**Results for crystals of space group P312 that contain tungsten: maximum zone-centre phonon frequency without LO shift, lattice parameter c and elastic constant C44**

This table contains maximum zone-centre phonon frequency without LO shift, lattice parameter c and elastic constant C44 of 6 crystals of space group P312 that contain tungsten, computed at the MACE-MPA-0 level with MACE.

| crystal | max. phonon at Γ, no LO shift (cm⁻¹) | c (Å) | C44 (GPa) |
|---|---|---|---|
| Al7Ir3WMo | 283 | 8.3928 | 72.6 |
| Al7Rh3WMo | 295 | 8.3599 | 72.4 |
| Al7Ni3WMo | 321 | 8.3771 | 70.0 |
| Al10WMo | 325 | 8.7985 | 76.7 |
| TiAl10W | 339 | 8.8771 | 70.0 |
| NbAl10W | 347 | 8.8324 | 80.0 |

The maximum zone-centre phonon frequency without LO shift ranges from 283 cm⁻¹ for Al7Ir3WMo to 347 cm⁻¹ for NbAl10W. In general, the maximum zone-centre phonon frequency without LO shift is higher where the lattice parameter c is larger. Not all crystals follow this pattern. For Al7Ir3WMo, the lattice parameter c is 8.3928 Å and thus larger than the 8.3599 Å of Al7Rh3WMo, while the maximum zone-centre phonon frequency without LO shift of Al7Ir3WMo (283 cm⁻¹) is lower than that of Al7Rh3WMo (295 cm⁻¹). Some of these crystals exist only on paper, and whether all of them can be made is not shown by calculations of this kind.